Listed here are the onset of strong absorption and median optical transition energy of 13 crystals that contain sulfur. All values were obtained from rev-vdW-DF2 calculations run in VASP.

\begin{tabular}{lrrr}
\hline
crystal & structure & onset of absorption above 10 per μm (eV) & median optical transition energy (eV) \\
\hline
Sb2S3 & Pnma & 1.6 & 3.04 \\
PdGeS3 & C2/m & 1.9 & 3.83 \\
PbS & Cmcm & 1.6 & 3.00 \\
P2S3 & Pnma & 1.7 & 3.28 \\
SnS2 & P6\_3mc & 2.1 & 4.83 \\
ZrS2 & CdI2 type & 1.6 & 3.31 \\
Si2Sb2TeS5 & P1 & 1.7 & 3.26 \\
SiS2 & CdI2 type & 3.5 & 6.14 \\
Zr2PtS6 & P-31m & 1.4 & 2.95 \\
SnS & Cmcm & 1.3 & 2.47 \\
HfS2 & P6\_3/mmc & 1.4 & 4.45 \\
Hg4Se3S & Cc & 1.6 & 3.17 \\
Lu2S3 & Pnma & 2.2 & 5.24 \\
\hline
\end{tabular}

Of all entries, SiS2 has the highest median optical transition energy, at 6.14 eV, while SnS has the lowest median optical transition energy, at 2.47 eV. A higher onset of strong absorption mostly goes together with a higher median optical transition energy in this table. An exception is found for Si2Sb2TeS5 and HfS2: Si2Sb2TeS5 has the higher onset of strong absorption of the two (1.7 eV against 1.4 eV), yet its median optical transition energy is lower (3.26 eV against 4.45 eV).